### Table of band gap and electron affinity for films that contain cadmium

Below are 19 films that contain cadmium. For each one the band gap and electron affinity were calculated with PBEsol, using VASP.

```
crystal             crystal structure                     film  band gap (eV)  electron affinity (eV)
SrCdF4(11-20)                    R-3m                    5.9 Å           3.87                   2.617
CaCdF4(11-20)                    R-3m                    5.7 Å           3.83                   2.901
Na2CdCl4(010)                    Pbam                   11.8 Å           3.82                   3.229
Be3CdSeS3(11-20)                  R3m                    3.6 Å           3.26                   3.232
MgZn2CdS4(11-20)                 P3m1                    7.8 Å           2.44                   3.695
Zn2Cd2SeS3(11-20)                 R3m                    4.0 Å           2.28                   3.675
Zn4CdSeS4(11-20)                  R3m                    7.8 Å           2.09                   3.856
Zn3Cd2Te2S3(11-20)                R3m                    6.1 Å           1.87                   3.755
Be2CdHgS4(11-20)                 P3m1                    7.5 Å           1.84                   4.005
Cd2SeS(11-20)                    P3m1                    8.4 Å           1.72                   4.266
CaCdAsBr(11-20)                 P-6m2                    7.2 Å           1.62                   2.831
CdAg2SiTe4(100)                 I-42m                    6.3 Å           1.49                   3.660
MgZn2Cd2Te5(010)                 Imm2                    6.7 Å           1.49                   3.681
CdS(10-10)                   wurtzite                   14.3 Å           1.35                   4.575
ZnCd2SeS2(010)                   Imm2                   18.2 Å           1.28                   4.441
MgZn2CdO4(11-20)                 P3m1                    6.6 Å           1.27                   4.419
CdGeN2(010)                         –  14 Å, Cd at the surface           1.03                   4.840
CaCd2Sb2(10-11)                     –   7 Å, Ca at the surface           0.65                   3.808
CdHg2Te2S(010)                      –   14 Å, S at the surface           0.16                   5.108
```

Of all the crystals, CdHg2Te2S(010) has the largest electron affinity. It is 5.108 eV. At the other end stands SrCdF4(11-20), with 2.617 eV. As a rule, the electron affinity is smaller in the crystals whose band gap is larger. The rule is not strict. MgZn2CdS4(11-20) has a larger band gap than CaCdAsBr(11-20) (2.44 eV against 1.62 eV). Yet its electron affinity is larger: 3.695 eV against 2.831 eV. On average, the electron affinity is 3.180 eV for the crystals that contain calcium, of which there are 3. It is 3.941 eV for the rest.